### Computed formation energy, volume per atom and density in crystals that contain tungsten

The table lists the formation energy, volume per atom and density of 9 crystals that contain tungsten, calculated with PBEsol in GPAW.

| crystal | formation energy (eV/atom) | volume per atom (Å³) | density (g/cm³) |
|---|---|---|---|
| MnWC2 (Amm2) | 0.568 | 9.0 | 12.15 |
| WO2 (rutile) | −1.957 | 10.9 | 10.92 |
| Co6WMo (P-6m2) | −0.120 | 11.2 | 11.77 |
| Sr2MgWO6 (I4/m) | −2.832 | 12.3 | 6.47 |
| TiAl2W3C2 (P3m1) | −0.277 | 13.1 | 10.73 |
| FeW (CsCl type) | 0.171 | 13.3 | 15.01 |
| CuW (P4/nmm) | 0.346 | 13.9 | 14.80 |
| WO3 (P4/nmm) | −2.191 | 13.9 | 6.93 |
| Ta2WSi3 (Cmcm) | 0.123 | 16.0 | 10.89 |

The highest formation energy in the table belongs to MnWC2 (0.568 eV/atom), the lowest to Sr2MgWO6 (−2.832 eV/atom). There is a tendency for a higher formation energy to go with a higher density.

One counterexample is MnWC2, whose formation energy of 0.568 eV/atom is higher than that of FeW (0.171 eV/atom), although its density, 12.15 g/cm³, is lower than the 15.01 g/cm³ of FeW. Taking the 3 crystals that contain oxygen as a group, their mean formation energy is −2.327 eV/atom. The remaining crystals average 0.135 eV/atom.